The values in the table are computed ones: the minimum direct gaps of 10 crystals that contain oxygen, from AM05 runs in SIESTA. We did not relax the structures with the same method. They had been relaxed with PBE before these calculations. We list the mean atomic mass as well, but it is fixed by the formula and not computed in these runs. Whether a given crystal can be made is outside what these calculations reveal, and a few of those listed exist only on paper.

```
crystal           structure  mean atomic mass (u)  minimum direct gap (eV)
Ca2TaSbO6              I4/m                 47.89                      1.7
PbZrO3     cubic perovskite                 69.28                      2.4
NbInPb2O6              Amm2                 71.81                      2.7
Al2O3                  R-3c                 20.39                      5.8
GaCuW2O8                 P2                 52.41                      0.6
AlGaO3                   R3                 28.94                      3.7
Cs2PbO3              Cmc2_1                 86.84                      1.4
Al3GaO6                  R3                 24.67                      4.5
SrHfAl2O6               R32                 41.61                      3.7
TiO2               I4_1/amd                 26.62                      2.4
```

Al2O3 has the largest minimum direct gap in the table, at 5.8 eV, and GaCuW2O8 has the smallest minimum direct gap, at 0.6 eV. There is a tendency in the table: a larger minimum direct gap mostly comes with a lower mean atomic mass.

The tendency does not hold for NbInPb2O6 and Ca2TaSbO6. The minimum direct gap of NbInPb2O6 is larger, 2.7 eV compared with 1.7 eV, but its mean atomic mass, 71.81 u, is higher than that of Ca2TaSbO6, 47.89 u. Of the crystals in the table, 4 contain aluminium. Their mean minimum direct gap is 4.4 eV, while the others have a mean of 1.9 eV.